**Computed formation energy, band gap and volume per atom of crystals that contain selenium**

For 17 crystals that contain selenium we compute the formation energy, band gap and volume per atom with HSE06 in the unnamed code. The table gives the values. The column for the mean atomic mass follows from each formula and needs no calculation.

```
crystal       structure  formation energy (eV/atom)  band gap (eV)  volume per atom (Å³)  mean atomic mass (u)
In4GeSb2Se        I-42m                      -0.244            0.2                 32.35                106.80
La2Se3            P-3m1                      -2.213            2.5                 30.24                102.95
ScZnAsSe            R3m                      -0.962            2.3                 25.98                 66.06
Mg2Zn2HgSe5       I-4m2                      -0.965            1.9                 25.63                 77.48
Cu2HgSnSe4        I-42m                      -0.393            0.4                 24.89                 95.28
InCuSe2           I-42d                      -0.596            0.8                 24.89                 84.08
ScZnCuSe3            Cm                      -1.062            2.2                 24.23                 68.47
ZnCd2Se3     I2_12_12_1                      -0.657            1.0                 23.97                 87.85
In2SeS           P4/nmm                      -0.436            0.0                 23.76                 85.17
InCuSeS              P1                      -0.578            0.4                 23.18                 72.35
MgCu2SiSe4        I-42m                      -0.688            2.0                 22.24                 61.92
Cd2SeO            P-4m2                      -0.820            0.8                 21.44                 79.95
MgSiSe3             R-3                      -0.686            1.6                 21.08                 57.86
GaCuSeS              Cc                      -0.682            1.7                 20.49                 61.08
AgAsSeS             R3m                      -0.048            0.6                 20.20                 73.46
CoNiSe2            R-3m                      -0.267            0.0                 19.17                 68.89
Cu3AsSeS3           R3m                      -0.259            0.0                 19.16                 55.09
```

Sorting by mean atomic mass, we find that the volume per atom mostly rises along with it. A comparison of In2SeS and ScZnAsSe runs against this tendency. In2SeS has the higher mean atomic mass of the two (85.17 u against 66.06 u), while its volume per atom (23.76 Å³) is smaller than that of ScZnAsSe (25.98 Å³).